Values of in-plane Young's modulus and band gap in sheets that contain selenium

The in-plane Young's modulus and band gap of 13 sheets that contain selenium are given in the table. All of them were obtained from calculations with PBEsol in VASP 6.6.1.

| crystal | in-plane Young's modulus (N/m) | band gap (eV) |
|---|---|---|
| GePbSe2S2 | 43.8 | 0.0 |
| SnTeSe | 46.0 | 0.0 |
| NbAsSe4 | 49.5 | 0.0 |
| TaAsSe4 | 50.2 | 0.0 |
| Bi2TeSe2 | 56.6 | 1.1 |
| AlGa2In3Se3S3 | 62.9 | 2.0 |
| Al6Te3Se2S | 63.7 | 1.3 |
| ZnIn2Se4 | 75.2 | 0.0 |
| SrBi2Se4 | 78.1 | 1.1 |
| ScSnSbSe4 | 86.3 | 0.8 |
| VSeS | 89.1 | 0.0 |
| Re2SeS3 | 113.8 | 0.0 |
| Ta2SiSe2 | 119.4 | 0.0 |

I could not find any clear connection between the band gap and the in-plane Young's modulus in these crystals. The in-plane Young's modulus ranges from 43.8 N/m for GePbSe2S2 up to 119.4 N/m for Ta2SiSe2.